Results for point defects in crystals that contain oxygen: maximum shift of a host atom, gap between filled and empty levels and defect formation energy

The table below lists the maximum shift of a host atom, gap between filled and empty levels and defect formation energy of 9 point defects in crystals that contain oxygen, calculated with r2SCAN in the unnamed code.

| crystal | crystal structure | defect | max. shift of a host atom (Å) | gap between filled and empty levels (eV) | defect formation energy (eV) |
|---|---|---|---|---|---|
| LiCoO2 | R-3m | Co vacancy, cell of 27 atoms | 0.18 | 0.3 | 3.94 |
| Mg2Zn5O7 | R3m | O vacancy (site 1 of 7), cell of 41 atoms | 0.30 | 1.1 | 5.79 |
| Hf2SiSnO8 | I-4m2 | Hf vacancy (8-fold site), cell of 23 atoms | 0.41 | 1.7 | 18.80 |
| SiGeO4 | C2 | Si vacancy, cell of 35 atoms | 0.86 | 1.3 | 15.26 |
| MgZnO2 | R3m | O vacancy (next to 3 Mg and 1 Zn), cell of 27 atoms | 0.30 | 2.3 | 5.78 |
| Ta2O5 | Cm | Ta interstitial, cell of 43 atoms | 1.05 | 0.0 | 2.41 |
| BaAg2O2 | I4_1/amd | Ag vacancy, cell of 29 atoms | 0.25 | 0.0 | 1.38 |
| BaY2O4 | spinel | O vacancy, cell of 27 atoms | 0.11 | 1.1 | 6.66 |
| MgO | wurtzite | Mg vacancy, cell of 47 atoms | 0.24 | 0.0 | 3.69 |

With almost equal defect formation energies (5.79 eV and 5.78 eV), the O vacancy in Mg2Zn5O7 and the O vacancy in MgZnO2 still came out with clearly different gaps between filled and empty levels, 1.1 eV and 2.3 eV. There was a general trend in the table for the gap between filled and empty levels to be larger when the defect formation energy was higher. The Si vacancy in SiGeO4 and the O vacancy in MgZnO2 went against the tendency. The defect formation energy was higher for the Si vacancy in SiGeO4 (15.26 eV) than for the O vacancy in MgZnO2 (5.78 eV), while the gap between filled and empty levels of the Si vacancy in SiGeO4 (1.3 eV) was smaller than that of the O vacancy in MgZnO2 (2.3 eV). We considered neutral defects only, with energies given for exchange of atoms with the pure elements.